# The work function and density of states near the Fermi level of films with (001) faces

The table below lists the work function and density of states near the Fermi level of 9 films with (001) faces, as calculated with PBE in CP2K. The crystal structures had been relaxed beforehand with another method, PBEsol.

| crystal | crystal structure | film | work function (eV) | DOS within 0.2 eV of the Fermi level (states/eV per atom) |
|---|---|---|---|---|
| Ga4Ru3(001) | C2/m | 14.3 Å | 4.26 | 0.812 |
| HfC(001) | rock salt | 13.8 Å | 4.02 | 0.144 |
| NiSi(001) | Pmmn | 4.7 Å | 4.51 | 0.361 |
| FeB(001) | Pnma | 4.0 Å | 4.77 | 0.342 |
| PtBi2(001) | Pa-3 | 13.4 Å | 4.15 | 0.357 |
| CoNiSi2(001) | P2_1 | 8.8 Å | 4.76 | 0.500 |
| ZrHf2C3(001) | Immm | 9.8 Å | 3.46 | 0.329 |
| RhSn(001) | P2_13 | 5.1 Å | 4.51 | 0.488 |
| BaSi(001) | Cmcm | 8.2 Å | 2.44 | 0.895 |

The largest work function in the table belongs to FeB(001), at 4.77 eV, and the smallest to BaSi(001), at 2.44 eV. In this table, work function and density of states near the Fermi level show no clear relation to each other.